**Table of density and volume per atom for crystals that contain aluminium**

The density and volume per atom in this table belong to 15 crystals that contain aluminium and result from calculations with PBEsol in VASP. You do not need a calculation for the mean atomic mass, since the formula already gives it.

\begin{tabular}{lrrr}
\hline
crystal & mean atomic mass (u) & density (g/cm³) & volume per atom (Å³) \\
\hline
Rb2AlInSe4 (I-42m) & 78.6 & 4.57 & 28.6 \\
AlBiAsP (Cc) & 85.5 & 5.87 & 24.2 \\
AlIn2P3 (Imm2) & 58.3 & 4.10 & 23.6 \\
AlGa6As7 (R3m) & 69.3 & 5.06 & 22.7 \\
YAl2Ga2InP6 (Cm) & 48.6 & 3.57 & 22.6 \\
AlGa6As4P3 (R3m) & 59.9 & 4.61 & 21.6 \\
NaAlAgBS4 (I-4) & 37.1 & 3.26 & 18.9 \\
Al4B4Sb2As5P (P1) & 50.0 & 4.45 & 18.7 \\
Al4In2As3N3 (Cm) & 50.4 & 4.80 & 17.4 \\
Al4AsP3O16 (I-4) & 22.2 & 2.31 & 15.9 \\
Al3Ga4As3N4 (Cm) & 45.8 & 5.03 & 15.1 \\
Al5CoNi2Ru (Pmm2) & 45.8 & 5.15 & 14.8 \\
Sc3AlN4 (Pmmm) & 27.2 & 4.29 & 10.6 \\
TaAlO4 (P2/c) & 45.3 & 7.48 & 10.1 \\
Al5BN6 (P3m1) & 19.1 & 3.26 & 9.7 \\
\hline
\end{tabular}

You can see a tendency for the mean atomic mass to be higher where the volume per atom is larger. Al4AsP3O16 and TaAlO4 go against the tendency. The volume per atom of Al4AsP3O16 is larger (15.9 Å³, compared with 10.1 Å³), and still its mean atomic mass is lower: 22.2 u compared with 45.3 u.